**Results for silicon vacancies: outward shift of the neighbours and maximum shift of a host atom**

In LAMMPS 22 Jul 2025, we ran Tersoff calculations on 10 silicon vacancies. The table holds the resulting outward shift of the neighbours and maximum shift of a host atom.

```
crystal  crystal structure                                                               defect  mean outward shift of neighbours (Å)  max. shift of a host atom (Å)
SiC                    R3m                           Si vacancy (site 1 of 5), cell of 39 atoms                                  0.33                           0.38
Si11Ge                P3m1                         Si vacancy (site 10 of 11), cell of 35 atoms                                  0.27                           0.27
SiGe7                 Pmm2  Si vacancy, +3% biaxial strain in the (100) plane, cell of 31 atoms                                  0.23                           0.25
Si7Ge5                  R3                 Si vacancy (next to 1 Ge and 3 Si), cell of 23 atoms                                  0.22                           0.24
Si13Ge3                R3m                           Si vacancy (site 3 of 5), cell of 31 atoms                                  0.19                           0.83
Si9Ge                  R3m                           Si vacancy (site 5 of 9), cell of 39 atoms                                  0.17                           0.18
Si3Ge7                 R3m                           Si vacancy (site 3 of 3), cell of 29 atoms                                  0.16                           0.16
SiO2                  Imma                                         Si vacancy, cell of 35 atoms                                  0.15                           0.50
Si11C                   Cm                          Si vacancy (site 2 of 11), cell of 35 atoms                                 -0.06                           0.18
Si4C                  C2/m                           Si vacancy (site 2 of 4), cell of 29 atoms                                 -0.37                           0.66
```

With 0.33 Å, the outward shift of the neighbours of the Si vacancy in SiC is the largest in this table. The outward shift of the neighbours of the Si vacancy in Si4C, -0.37 Å, is the smallest. In this table, the outward shift of the neighbours and the maximum shift of a host atom show no clear relation. If you split the table into the 3 crystals that contain carbon and the rest, the mean outward shift of the neighbours is -0.03 Å for the first group and 0.20 Å for the second.